### Results for crystals of two elements: density, Poisson's ratio and volume per atom

We calculated the density, Poisson's ratio and volume per atom of 8 crystals of two elements with MACE-MPA-0, using MACE. The values are collected below.

```
crystal           density (g/cm³)  Poisson's ratio  volume per atom (Å³)
Ti3Al (Fm-3m)                4.36           0.3672                16.235
TiO2 (fluorite)              4.70           0.3391                 9.396
ZnO (rock salt)              6.64           0.3365                10.179
NbMo (CsCl type)             9.28           0.3726                16.902
NiMo (P4/mmm)                9.58           0.3511                13.401
Lu2O3 (P-3m1)               10.41           0.3499                12.697
WN (WC type)                16.70           0.3124                 9.838
AlW7 (Cmmm)                 17.24           0.3350                15.816
```

At the two ends of the Poisson's ratio range are NbMo, with 0.3726, and WN, with 0.3124. Crystals with a larger volume per atom mostly have a higher Poisson's ratio as well. An exception appears with AlW7, whose volume per atom of 15.816 Å³ exceeds that of TiO2 (9.396 Å³). Its Poisson's ratio, 0.3350, is nevertheless lower than that of TiO2, 0.3391.